For this table we calculated the volume per atom, formation energy and band gap of 16 crystals that contain chlorine, using PBEsol as implemented in VASP.

```
crystal                    volume per atom (Å³)  formation energy (eV/atom)  band gap (eV)
LiGaPdCl6 (P-31c)                          19.5                       -0.96           0.00
La2CCl (R-3m)                              22.7                       -1.08           0.00
Fe2NCl (P3m1)                              12.8                       -0.18           0.00
Cs2InBiCl6 (P4/mmm)                        33.8                       -1.39           0.00
Ba4Co2P3Cl3 (C2/m)                         28.0                       -1.15           0.00
Cs2SnPCl (P-6m2)                           40.7                       -0.76           0.00
KCrCl3 (cubic perovskite)                  23.1                       -1.39           0.00
Ba2TlPCl2 (P-6m2)                          33.3                       -1.38           0.61
Cd2BrCl3 (P-6m2)                           30.1                       -0.89           0.98
CsMnCl3 (R-3m)                             26.9                       -1.51           1.03
Rb2CaSnBrCl5 (Amm2)                        32.9                       -1.81           2.46
Cs4HfGeCl12 (R-3m)                         30.1                       -1.79           2.58
Na4AgBr2Cl3 (Immm)                         23.1                       -1.48           2.62
ZnCl2 (Pnnm)                               20.3                       -1.09           3.16
La2Br3Cl3 (P-3)                            28.0                       -2.35           3.55
MgCl2 (Pna2_1)                             28.8                       -1.81           5.11
```

Looking at formation energy and band gap side by side, most crystals with a higher formation energy show a smaller band gap. The trend does not hold for Cd2BrCl3 and Cs2InBiCl6. Cd2BrCl3 has a higher formation energy than Cs2InBiCl6 (-0.89 eV/atom and -1.39 eV/atom). Its band gap of 0.98 eV is still larger than the 0.00 eV of Cs2InBiCl6. With a formation energy of -1.79 eV/atom for Cs4HfGeCl12 and -1.81 eV/atom for MgCl2, the two are almost equal in formation energy. Their band gap values, 2.58 eV and 5.11 eV, are not. If you split the table, the 3 crystals that contain phosphorus come to a mean band gap of 0.20 eV, compared with 1.65 eV for the rest.